Here we give the electron affinity, surface energy, minimum direct gap and mean nearest-neighbour distance of 15 films that contain sulfur. The values come from PBE calculations in the unnamed code.

| crystal | crystal structure | film | electron affinity (eV) | surface energy (J/m²) | minimum direct gap (eV) | mean nearest-neighbour distance (Å) |
|---|---|---|---|---|---|---|
| Al2CS(11-20) | R3m | 8.7 Å | 3.968 | 1.164 | 0.84 | 2.014 |
| La4S3N2(100) | Pnnm | 6.8 Å | 3.194 | 0.657 | 1.98 | 2.517 |
| Mg5TeSe3S(100) | Imm2 | 6.4 Å | 3.348 | 0.440 | 2.00 | 2.532 |
| MgZn4S5(11-20) | R3m | 7.8 Å | 3.530 | 0.408 | 2.64 | 2.306 |
| Cu2GeS3(010) | Cc | 11.3 Å | 4.671 | 0.371 | 0.37 | 2.257 |
| Pb5Se3S2(110) | C2/m | 8.2 Å | 3.616 | 0.314 | 1.06 | 2.782 |
| SnPbTeS(11-20) | R3m | 11.0 Å | 3.916 | 0.282 | 0.73 | 2.766 |
| ZnCd3Se2S2(010) | Cm | 10.4 Å | 4.327 | 0.281 | 1.46 | 2.465 |
| AgGaS2(110) | I-42d | 4.1 Å | 3.865 | 0.277 | 2.61 | 2.286 |
| Cd5Se4S(100) | Imm2 | 8.7 Å | 4.368 | 0.275 | 1.41 | 2.585 |
| Zn2SeS(11-20) | P3m1 | 4.0 Å | 3.263 | 0.240 | 2.76 | 2.314 |
| SnSeS(110) | Imma | 5.4 Å | 4.801 | 0.236 | 1.01 | 2.545 |
| RbLuSO(11-20) | R3m | 3.7 Å | 2.004 | 0.229 | 2.79 | 2.376 |
| Nb2S5(100) | C2 | 15.6 Å | 5.622 | 0.120 | 0.78 | 2.288 |
| ZnHg2SeS2(11-20) | P3m1 | 8.3 Å | 4.670 | 0.117 | 1.00 | 2.447 |

Of all crystals here, RbLuSO(11-20) has the largest minimum direct gap. Its value is 2.79 eV. The smallest minimum direct gap belongs to Cu2GeS3(010), with 0.37 eV. The table shows a trend. When the minimum direct gap is larger, the electron affinity is mostly smaller. Among the departures from this tendency is SnSeS(110). Its minimum direct gap of 1.01 eV exceeds the 0.73 eV of SnPbTeS(11-20), whereas its electron affinity (4.801 eV) is larger than the 3.916 eV found for SnPbTeS(11-20). Compare MgZn4S5(11-20) with La4S3N2(100) as well. Their minimum direct gaps are 2.64 eV and 1.98 eV, so the minimum direct gap of MgZn4S5(11-20) is larger. Their electron affinities are 3.530 eV and 3.194 eV. The electron affinity of MgZn4S5(11-20) is thus larger, which again goes against the trend.